Computed band gaps of crystals that contain oxygen

We calculated band gaps for 11 crystals that contain oxygen. The method was DD-PBE0. The program was the unnamed code. The results are listed below. The input structures had been relaxed with r2SCAN. The mean atomic mass is not a result of the calculations. It follows from the formula.

| crystal | mean atomic mass (u) | band gap (eV) |
|---|---|---|
| SiO2 (rutile) | 20.03 | 9.101 |
| HfO2 (rutile) | 70.16 | 6.193 |
| YNbO4 (C2/m) | 40.97 | 5.643 |
| LaNbO4 (C2/m) | 49.30 | 5.360 |
| Ge2N2O (Cmc2_1) | 37.85 | 5.273 |
| TiGe3N4O2 (P1) | 35.38 | 5.042 |
| TiGeN2O (Cc) | 32.90 | 4.431 |
| YCuO2 (P6_3/mmc) | 46.11 | 4.393 |
| Ti2N2O (Cmc2_1) | 27.95 | 3.444 |
| TeO3 (R-3c) | 43.90 | 3.404 |
| SeO3 (R-3c) | 31.74 | 2.156 |

Sorting by mean atomic mass gives no clear order in band gap. The band gap ranges from 2.156 eV for SeO3 to 9.101 eV for SiO2.